### Calculated distance to the site's neighbours and change in volume per atom for point defects in crystals that contain sodium

Listed are 8 point defects in crystals that contain sodium with their distance to the site's neighbours and change in volume per atom, as calculated with SevenNet-l3i5 in SevenNet.

| crystal | crystal structure | defect | mean distance to neighbours (Å) | change in volume (%) |
|---|---|---|---|---|
| NaLi2PS4 | I-4 | Se-doped, cell of 32 atoms | 2.2295 | 1.038 |
| NaLiN2O6 | R-3 | Cd-doped, cell of 40 atoms | 2.3095 | 1.952 |
| Na6ZnSe4 | P6_3mc | Cl-doped, cell of 44 atoms | 2.9008 | 0.278 |
| NaBi | P4/mmm | 6.25% Ge | 3.3927 | 0.079 |
| Na2WO4 | spinel | Nb-doped, cell of 28 atoms | 1.8828 | 0.589 |
| NaZnAs | P4/nmm | Pb-doped, cell of 24 atoms | 2.8571 | 5.172 |
| Na3AgO2 | Ibam | Mg-doped, cell of 24 atoms | 2.1119 | -1.015 |
| Na2BrN | P-6m2 | C-doped, cell of 32 atoms | 1.2057 | 4.170 |

Across these crystals, the distance to the site's neighbours gives no clear indication of the change in volume per atom.